We consider 9 crystals of space group Imm2. Their mean nearest-neighbour distance and maximum zone-centre phonon frequency without LO shift, given in the table, are results of PET-OMat-S calculations carried out in UPET 0.3.1.

```
crystal    mean nearest-neighbour distance (Å)  max. phonon at Γ, no LO shift (cm⁻¹)
LaZnCu                                  2.7870                                   163
SiGe2Sn3                                2.5512                                   353
NiIrRuSi6                               2.3954                                   377
Ga5P4N                                  2.2259                                   544
Al2GaP2N                                2.1840                                   513
GaB2As3                                 2.1543                                   620
ZrHfCr3N5                               2.1192                                   609
Sb3N5                                   2.0448                                   811
Sc3CoB2C2                               1.9191                                  1096
```

Among these crystals, LaZnCu has the largest mean nearest-neighbour distance and Sc3CoB2C2 the smallest. A higher maximum zone-centre phonon frequency without LO shift is generally accompanied by a smaller mean nearest-neighbour distance in this table. The tendency does not hold in every case. Compare Ga5P4N and Al2GaP2N: the former has the higher maximum zone-centre phonon frequency without LO shift (544 cm⁻¹ against 513 cm⁻¹), but its mean nearest-neighbour distance is larger (2.2259 Å against 2.1840 Å).